# Results for mean nearest-neighbour distance, density and formation energy of crystals that contain magnesium

Below, 8 crystals that contain magnesium are listed together with their mean nearest-neighbour distance, density and formation energy, which were obtained from PET-OMat-S calculations in UPET.

| crystal | mean nearest-neighbour distance (Å) | density (g/cm³) | formation energy (eV/atom) |
|---|---|---|---|
| Ca2MgZnPd (Imm2) | 2.8688 | 3.773 | −0.448 |
| Ba2MgTe3 (P-6) | 2.9665 | 3.598 | −1.172 |
| LiMgHgPd (F-43m) | 2.8274 | 8.071 | −0.454 |
| MgPbTeSe (P3m1) | 2.7485 | 4.841 | −0.657 |
| Li2MgIn (Heusler) | 2.9039 | 3.370 | −0.243 |
| Mg2Ge (antifluorite) | 2.7759 | 3.057 | −0.270 |
| MgSn3S4 (Pm-3m) | 2.8672 | 4.479 | −0.590 |
| Y4MgScIr2 (R-3m) | 3.0587 | 7.403 | −0.351 |

For Y4MgScIr2 a mean nearest-neighbour distance of 3.0587 Å was obtained, the largest in the set, and for MgPbTeSe one of 2.7485 Å, the smallest. No consistent trend of the mean nearest-neighbour distance with the formation energy could be identified in the table.